Here we have 11 films with (010) faces. Their density of states near the Fermi level and work function were computed with PBEsol, using Quantum ESPRESSO 7.5. The crystal structures had been relaxed beforehand, using PBE.

```
crystal	crystal structure	film	DOS within 0.2 eV of the Fermi level (states/eV per atom)	work function (eV)
NbWMo(010)	Fmm2	6.8 Å	1.145	4.8
Nb2Se3(010)	P2_1/m	3.4 Å	1.073	4.7
TiNbO4(010)	Cmmm	10.2 Å	0.605	4.3
Ni2SiGe(010)	P2_1/m	6.9 Å	0.447	4.7
CoCuSi2(010)	Pmn2_1	10.4 Å	0.407	4.8
BaPb(010)	Cmcm	19.4 Å	0.397	2.1
Ni2PtIrSi4(010)	–	12 Å, Ir at the surface	0.372	4.9
PdPtSi2(010)	P2_1/m	7.1 Å	0.361	4.8
NiPtSi2(010)	Pmn2_1	10.8 Å	0.332	4.9
Na2CuO2(010)	Immm	9.1 Å	0.288	3.1
Hf2CN(010)	Pmmn	9.2 Å	0.123	2.9
```

For the density of states near the Fermi level, the extremes are NbWMo(010) (1.145 states/eV per atom) and Hf2CN(010) (0.123 states/eV per atom). Knowing the density of states near the Fermi level of a crystal here tells you little about its work function. If we split the table, the 3 crystals that contain niobium average 0.941 states/eV per atom in density of states near the Fermi level, the remaining ones 0.341 states/eV per atom.